Maximum shift of a host atom and defect formation energy of point defects in crystals that contain gold

Each row is one of 11 point defects in crystals that contain gold. The columns give the maximum shift of a host atom and defect formation energy. These are calculated values (PET-MAD-S 1.6, UPET 0.3.1).

| crystal | crystal structure | defect | max. shift of a host atom (Å) | defect formation energy (eV) |
|---|---|---|---|---|
| Cs4Au6S5 | P31m | Cs interstitial, cell of 31 atoms | 1.399 | -0.3 |
| KAu4Sn2 | I4/mcm | K interstitial, cell of 29 atoms | 0.692 | 0.2 |
| Au5Sn | R32 | Sn-on-Au antisite (next to 9 Au and 3 Sn), cell of 24 atoms | 0.166 | 0.3 |
| SrAu5 | P6/mmm | Au vacancy (8-fold site), cell of 53 atoms | 0.085 | 0.7 |
| Li2AgAuO2 | Fmmm | Au vacancy, cell of 35 atoms | 0.171 | 0.8 |
| In2Au2BiSb | P-4m2 | In vacancy (site 2 of 2), cell of 23 atoms | 0.135 | 0.9 |
| BeAu | P2_13 | Au vacancy, cell of 31 atoms | 0.143 | 1.3 |
| Cu3Au | Cu3Au type | N interstitial, cell of 33 atoms | 0.102 | 1.5 |
| Y3Au4 | R-3 | Au vacancy (site 3 of 3), cell of 27 atoms | 0.216 | 2.0 |
| In2Ag9Au | P4/mmm | Au interstitial, cell of 25 atoms | 1.653 | 2.9 |
| La2Au5Pd5 | P-3m1 | La vacancy, cell of 35 atoms | 0.667 | 4.5 |

Plot defect formation energy against maximum shift of a host atom for these crystals. The points show no clear pattern. The Au vacancy in SrAu5 has the smallest maximum shift of a host atom of all entries. The Au interstitial in In2Ag9Au has the largest maximum shift of a host atom.

Defect energies here refer to the pure elements as the source and sink of atoms. The defects are neutral.